# Density and shear modulus across crystals that contain copper

For this table we took 11 crystals that contain copper and ran PBEsol calculations in Quantum ESPRESSO to get their density and shear modulus.

| crystal | structure | density (g/cm³) | shear modulus (GPa) |
|---|---|---|---|
| LaCu2Si2 | Fmmm | 6.476 | 76 |
| Li2CuSb | F-43m | 5.458 | 39 |
| BeCu | CsCl type | 6.387 | 77 |
| Cu4BrCl3 | P-43m | 4.744 | 11 |
| Cu2IBr | P-4m2 | 5.809 | 15 |
| Li2CuSn | F-43m | 5.439 | 37 |
| CuPd | CsCl type | 10.871 | 55 |
| LaCu5 | P6/mmm | 8.380 | 37 |
| Li2CuPb | F-43m | 7.373 | 28 |
| Li2CuGe | F-43m | 4.895 | 47 |
| CuS2 | Pa-3 | 4.576 | 41 |

Put side by side, density and shear modulus showed no clear relation for these crystals.